The table below lists the band gap and formation energy of 9 crystals that contain sulfur, as they were calculated with PBEsol in VASP.

| crystal | band gap (eV) | formation energy (eV/atom) |
|---|---|---|
| Ge2TeS3 (R-3m) | 0.00 | -0.1439 |
| Sn4TeSe2S (Pmmm) | 0.00 | -0.3946 |
| Na2Ag2Sb4Se7S (Cm) | 0.00 | -0.3947 |
| VSn3Se2S6 (C2) | 0.00 | -0.4527 |
| Na2GeS3 (Cmc2_1) | 2.37 | -0.8301 |
| KLiMnS2 (I-4m2) | 0.28 | -1.0092 |
| ScCuS2 (I-42d) | 1.09 | -1.1681 |
| Ba2CrHgS4 (P4/mmm) | 0.58 | -1.1874 |
| YAgS2 (P3m1) | 1.95 | -1.3678 |

The band gap and the formation energy largely ran against each other: a larger band gap usually came with a lower formation energy. This did not hold for Na2GeS3 and Ba2CrHgS4. The band gap of Na2GeS3 was larger (2.37 eV against 0.58 eV), while its formation energy was higher (-0.8301 eV/atom against -1.1874 eV/atom).